## The shear modulus, Poisson's ratio and elastic constant C12 of crystals that contain calcium

Using MACE with MACE-MPA-0, the shear modulus, Poisson's ratio and elastic constant C12 were calculated for 12 crystals that contain calcium, and the results are gathered in the table. The mean atomic mass is included for reference. It follows from the formula and is not an outcome of the calculations. Whether each of these crystals can be made is not something calculations like these reveal. Some of them exist only on paper.

| crystal | structure | shear modulus (GPa) | Poisson's ratio | mean atomic mass (u) | C12 (GPa) |
|---|---|---|---|---|---|
| Ca2TiPbO6 | P4/mmm | 66.89 | 0.3016 | 43.12 | 119 |
| Ca3BiN | Pm-3m | 39.40 | 0.1951 | 68.64 | 29 |
| CaGeO3 | cubic perovskite | 116.33 | 0.1990 | 32.14 | 93 |
| CaGe2PbO6 | Fm-3m | 99.52 | 0.2583 | 48.85 | 130 |
| CaLi2Si2O6 | R-3 | 12.70 | 0.3418 | 18.74 | 47 |
| CaB6 | Pm-3m | 56.55 | 0.3312 | 14.99 | 51 |
| Ca6AuSiN2 | Fm-3m | 34.63 | 0.2420 | 49.35 | 36 |
| Sr7Ca | Fm-3m | 6.93 | 0.2792 | 81.68 | 11 |
| CaTiAl2O6 | P4/mmm | 114.83 | 0.2455 | 23.79 | 114 |
| Ca3Cd8 | Im-3m | 15.71 | 0.3177 | 92.68 | 32 |
| BaCa3 | Fm-3m | 6.18 | 0.3107 | 64.39 | 13 |
| Ca2CuAsO4 | P4/mmm | 43.71 | 0.3068 | 35.33 | 144 |

The elastic constant C12 spans from 11 GPa for Sr7Ca up to 144 GPa for Ca2CuAsO4. The elastic constant C12 and the shear modulus tend to rise together, with a higher elastic constant C12 generally accompanied by a higher shear modulus. Not every crystal follows this pattern. Compare Ca2CuAsO4 and CaGeO3, whose elastic constant C12 values are 144 GPa and 93 GPa, respectively. Although the elastic constant C12 of Ca2CuAsO4 is higher, its shear modulus (43.71 GPa) is lower than that of CaGeO3 (116.33 GPa). We see a further exception when comparing CaLi2Si2O6 with Ca3BiN. The elastic constant C12 is higher for CaLi2Si2O6 than for Ca3BiN (47 GPa and 29 GPa), whereas the shear modulus of CaLi2Si2O6, 12.70 GPa, is lower than the 39.40 GPa of Ca3BiN. On average, the elastic constant C12 comes to 108 GPa for the 6 crystals that contain oxygen and to 29 GPa for the others.